Here we list 6 point defects in crystals that contain oxygen together with their maximum gap near the Fermi level and maximum atomic spin moment. The values are results of PBE+U calculations that we run in SIESTA. A relaxation with PBEsol provides the crystal structures for these calculations.

| crystal | crystal structure | defect | max. gap near the Fermi level (eV) | max. spin moment of an atom (μB) |
|---|---|---|---|---|
| Ta3VO10 | P-4 | Ta vacancy (4-fold site), cell of 27 atoms | 0.68 | 1.172 |
| TiNi4GeO8 | F-43m | 12.5% N | 1.44 | 1.668 |
| TiO2 | P4_2/mnm | Cl-doped, cell of 24 atoms | 1.52 | 0.384 |
| ZrTiO4 | Pmc2_1 | Ti interstitial, cell of 25 atoms | 1.55 | 1.141 |
| ZrHfTi2O8 | Pm | Sb-doped, cell of 24 atoms | 1.90 | 0.321 |
| Ni2SiO4 | spinel | 25% Ga | 2.99 | 1.716 |

Sorting by maximum atomic spin moment does not bring the maximum gap near the Fermi level values into any clear order. At the top of the range for maximum gap near the Fermi level stands Ni2SiO4 with 25% Ga with 2.99 eV. At the bottom stands the Ta vacancy in Ta3VO10 with 0.68 eV.